## Crystals that contain germanium: degree of spin polarisation near the Fermi level and maximum atomic spin moment

Here we have 9 crystals that contain germanium, and the table gives their degree of spin polarisation near the Fermi level and maximum atomic spin moment as we calculate them with PBEsol in GPAW 26.7.0. We take the crystal structures as relaxed beforehand with PBE, and compute everything here on top of them.

```
crystal             degree of spin polarisation (%)  max. spin moment of an atom (μB)
CoGe2TeO6 (Fm-3m)                                96                               2.5
Co3Pd3Si2Ge (P-6)                                53                               0.6
Co2PdIrGe2 (P-6m2)                               47                               1.2
CoNiSiGe (P4mm)                                  32                               0.3
Ru4SiGe (P-6m2)                                  21                               0.4
CoRuSiGe (Pm)                                    20                               0.5
LaMnCoGe2 (I-4m2)                                19                               2.6
Mn2CdFe4Ge (R-3m)                                 3                               1.9
Mn6GeSn (P4/mmm)                                  2                               2.1
```

- Of all these crystals, Mn6GeSn shows the lowest degree of spin polarisation near the Fermi level at 2 %, while CoGe2TeO6 reaches 96 %, the highest degree of spin polarisation near the Fermi level here.
- Maximum atomic spin moment goes up and down with no clear relation to degree of spin polarisation near the Fermi level in these crystals.
- The 3 crystals that contain manganese have a mean degree of spin polarisation near the Fermi level of 8 %, and the others have one of 45 %.